Table of ionisation energy and band gap for films that contain gallium

Ionisation energy and band gap, calculated with PBEsol in Quantum ESPRESSO 7.5, for 17 films that contain gallium. Values are below.

```
crystal            crystal structure                    film  ionisation energy (eV)  band gap (eV)
ScGaN2(11-20)                    R3m                   6.6 Å                    4.31           1.69
Al2GaN3(11-20)                 P-3m1                   8.7 Å                    4.69           0.56
AlGa2InSb4(11-20)               P3m1                   8.8 Å                    4.88           0.94
Ga2In2SbAs3(010)                  Cm                   6.3 Å                    4.88           0.18
GaAs(110)                          –  8 Å, As at the surface                    5.00           0.97
Al2GaSbAs2(11-20)               P3m1                   8.3 Å                    5.03           0.82
GaIn2P3(11-20)                  P3m1                  10.1 Å                    5.23           1.00
GaBN2(11-20)                    P3m1                   7.2 Å                    5.27           2.10
Ga2SbP(10-10)                      –   8 Å, P at the surface                    5.33           0.63
GaCuS2(11-20)                   P3m1                   3.7 Å                    5.54           2.01
GaAlP2(100)                   Pmn2_1                   7.7 Å                    5.72           1.81
ScAl2Ga3N6(10-10)               P31m                   4.8 Å                    5.78           1.74
LiGaS2(11-20)                   P3m1                  15.2 Å                    5.78           1.35
AlGa2N3(11-20)                  P3m1                   6.3 Å                    5.83           1.90
Al2GaP3(100)                    Imm2                   3.9 Å                    5.90           2.07
AlGaIn2O6(11-20)                 R-3                   7.9 Å                    6.54           1.40
GaPO4(100)                       I-4                   9.9 Å                    8.51           3.28
```

Where the ionisation energy is higher, the band gap is mostly larger as well. Ga2SbP(10-10) is an exception with respect to ScGaN2(11-20). Its ionisation energy is higher (5.33 eV against 4.31 eV), but its band gap is smaller (0.63 eV against 1.69 eV). Of these crystals, 5 contain phosphorus. Their ionisation energies average 6.14 eV, against 5.29 eV for the others. For ionisation energy, GaPO4(100) is at the top with 8.51 eV and ScGaN2(11-20) at the bottom with 4.31 eV. Ionisation energy is almost equal for GaBN2(11-20) and Ga2SbP(10-10), at 5.27 eV and 5.33 eV. But band gap is 2.10 eV for GaBN2(11-20) and 0.63 eV for Ga2SbP(10-10).